### A table of computed longitudinal speed of sound and elastic constant C44 for crystals of two elements

Using MACE-MPA-0 in MACE, we computed the longitudinal speed of sound and elastic constant C44 of 12 crystals of two elements. The table summarizes these results.

| crystal | longitudinal speed of sound (km/s) | C44 (GPa) |
|---|---|---|
| Nb3W (P4/mmm) | 4.74 | 7 |
| NbO2 (I4_1/a) | 7.30 | 71 |
| CoCu5 (P-3m1) | 4.84 | 43 |
| Cu5Ag (P4/mmm) | 4.40 | 69 |
| Cu5Pt (P-3m1) | 4.57 | 48 |
| Pd4Mo (I4/m) | 5.13 | 113 |
| SrGa3 (Cu3Au type) | 3.52 | 27 |
| CaEu (WC type) | 2.75 | 8 |
| ZnNi3 (Cu3Au type) | 5.37 | 108 |
| Hf3Pt (Pm-3n) | 3.27 | 13 |
| NaAs (P4/mmm) | 4.27 | 15 |
| LuAl3 (Cu3Au type) | 5.31 | 72 |

The elastic constant C44 spans from 7 GPa for Nb3W to 113 GPa for Pd4Mo. We observe a positive trend between the elastic constant C44 and the longitudinal speed of sound. Exceptions may occur. An exception appears for SrGa3 and Nb3W. Their elastic constants C44 are 27 GPa and 7 GPa, so the elastic constant C44 of SrGa3 is higher. Their longitudinal speeds of sound are 3.52 km/s and 4.74 km/s, so the longitudinal speed of sound of SrGa3 is lower. The trend likewise fails for Pd4Mo and NbO2. With 113 GPa against 71 GPa, Pd4Mo has the higher elastic constant C44. The longitudinal speed of sound of Pd4Mo (5.13 km/s) is still lower than that of NbO2 (7.30 km/s). NbO2 and LuAl3 nearly match in elastic constant C44 (71 GPa against 72 GPa). In longitudinal speed of sound they differ clearly (7.30 km/s against 5.31 km/s).